This data set contains 12 crystals that contain tin. For each, CP2K with PBEsol provides the calculated effective electron mass and band gap. Before these calculations, we relax all crystal structures with r2SCAN.

```
crystal	structure	electron mass (mₑ)	band gap (eV)
BaSrTiSnO6	Pmmm	0.39	2.500
Ba3TiSn2O9	P4/mmm	0.23	1.275
GeSn3O8	Pmmm	0.16	0.631
ZrHfSn2O8	Pm	0.47	2.875
GeSnO4	P2_1/c	0.18	0.944
KScSn2O6	Amm2	0.22	1.123
Ag3SnP7	P2_1/m	0.33	0.450
HfZn4SnO8	P2/m	0.24	1.660
SiSn3O8	P2/m	0.21	1.274
ZnAl2SnN4	Pm	0.18	0.946
ZrSiSn2O6	Amm2	0.31	1.887
LaTiAlSnO6	F-43m	1.09	1.873
```

At 2.875 eV, the band gap of ZrHfSn2O8 is the largest in the table. Ag3SnP7 sits at the other end with 0.450 eV. A larger effective electron mass generally goes with a larger band gap in this table. Ag3SnP7 and SiSn3O8 run against this tendency: Ag3SnP7 has the larger effective electron mass (0.33 mₑ against 0.21 mₑ), yet its band gap is smaller (0.450 eV against 1.274 eV).

These calculations do not show whether all of these crystals can be made, and some exist only on paper.